### Summary: formation energy and band gap of crystals of space group P6_3mc

For 10 crystals of space group P6_3mc I computed the formation energy and band gap with PBEsol in Quantum ESPRESSO 7.5. The table gives the results.

| crystal | formation energy (eV/atom) | band gap (eV) |
|---|---|---|
| ScAuGe | -0.796 | 0.00 |
| NbMnFe4 | -0.076 | 0.00 |
| Al4AsP3 | -0.537 | 1.61 |
| HgCdSe2 | -0.369 | 0.00 |
| MgS | -1.423 | 3.32 |
| Ca2SiO4 | -2.935 | 3.27 |
| Ga3AsN2 | -0.201 | 0.00 |
| SiPb6O8 | -1.491 | 2.30 |
| ZnTlGe | 0.233 | 0.00 |
| TiSiO4 | -2.955 | 4.12 |

- ZnTlGe has the highest formation energy in the table (0.233 eV/atom), and TiSiO4 has the lowest formation energy (-2.955 eV/atom).
- As a tendency, the crystals whose formation energy is higher have a smaller band gap.
- This does not hold for Al4AsP3 and ScAuGe. With -0.537 eV/atom against -0.796 eV/atom, Al4AsP3 has the higher formation energy, yet its band gap is larger: 1.61 eV against 0.00 eV.
- The 3 crystals that contain silicon have a mean formation energy of -2.460 eV/atom, the others one of -0.453 eV/atom.